Values of ionisation energy, electron affinity and band gap in films with (10-10) faces

The 8 films with (10-10) faces in the table below were calculated with r2SCAN in VASP, and for each we give the ionisation energy, electron affinity and band gap. The crystal structures had been relaxed with PBEsol before these calculations.

| crystal | crystal structure | film | ionisation energy (eV) | electron affinity (eV) | band gap (eV) |
|---|---|---|---|---|---|
| Sc5AlN6(10-10) | P31m | 5.4 Å | 3.125 | 1.9 | 1.244 |
| ScAl2N3(10-10) | – | 8 Å, Sc at the surface | 3.711 | 1.7 | 1.970 |
| In3BiSb2(10-10) | – | 12 Å, Bi at the surface | 4.268 | 3.6 | 0.631 |
| Pb4SeS3(10-10) | R-3m | 3.6 Å | 4.582 | 3.6 | 0.951 |
| SiGe5C6(10-10) | P31m | 14.3 Å | 4.605 | 4.2 | 0.378 |
| LiSbTe2(10-10) | P-3m1 | 14.8 Å | 5.050 | 4.0 | 1.003 |
| In3Sb2P(10-10) | – | 12 Å, P at the surface | 5.111 | 4.4 | 0.689 |
| GaN(10-10) | wurtzite | 8.3 Å | 5.874 | 3.9 | 1.990 |

Looking at the ionisation energy, the largest value belongs to GaN(10-10) (5.874 eV) and the smallest to Sc5AlN6(10-10) (3.125 eV). On the whole, the electron affinity rises with the ionisation energy. GaN(10-10) and SiGe5C6(10-10) run against this pattern. GaN(10-10) has the higher ionisation energy (5.874 eV vs. 4.605 eV), and still its electron affinity, 3.9 eV, is smaller than the 4.2 eV found for SiGe5C6(10-10).